### Crystals of space group P3m1 that contain sulfur and their lattice parameter a and elastic constant C13

This table contains 9 crystals of space group P3m1 that contain sulfur. Their lattice parameter a and elastic constant C13 were computed with r2SCAN in VASP.

```
crystal    a (Å)  C13 (GPa)
AlAgS2      3.51         50
CdHg2Te2S   4.51         30
Cd4TeS3     4.28         39
Sn3TeSeS    4.28         24
Cd2HgSeS2   4.23         41
HgPb2TeS2   4.91          8
Hg2SeS      4.29         39
Cd2SeS      4.25         40
Cd3HgSeS3   4.21         43
```

The highest elastic constant C13 in the table is found for AlAgS2 (50 GPa), the lowest for HgPb2TeS2 (8 GPa). In most cases, the elastic constant C13 is lower where the lattice parameter a is larger. One departure is seen for Hg2SeS, whose lattice parameter a of 4.29 Å is larger than the 4.28 Å of Sn3TeSeS, while its elastic constant C13 of 39 GPa is higher than the 24 GPa of Sn3TeSeS. A mean elastic constant C13 of 25 GPa is found for the 4 crystals that contain tellurium. The others average 43 GPa. The ability to make all of these crystals is not demonstrated by such calculations, and some of them are known only on paper.